For 8 crystals of space group Imm2 that contain phosphorus, the minimum direct gaps were calculated with PBEsol, using Quantum ESPRESSO 7.5, and are listed in the table. The crystal structures had been relaxed with PBE before these calculations. The mean atomic mass comes from the formula of each crystal rather than from the calculations.

```
crystal   minimum direct gap (eV)  mean atomic mass (u)
Al3SbAsP                    1.043                 51.43
AlGa2P3                     1.876                 43.23
B3SbP2                      0.734                 36.02
Al2B3PN4                    0.940                 17.34
AlGaInP3                    1.260                 50.74
B3PN2                       0.596                 15.24
Ga3SbP2                     0.355                 65.48
Al3SbP2                     0.650                 44.11
```

Across these entries, the minimum direct gap and the mean atomic mass vary without an evident pattern between them. Taking only the 5 crystals that contain aluminium, the minimum direct gap averages 1.154 eV. The remaining crystals average 0.562 eV. The largest minimum direct gap in the table belongs to AlGa2P3, at 1.876 eV, and the smallest to Ga3SbP2, at 0.355 eV.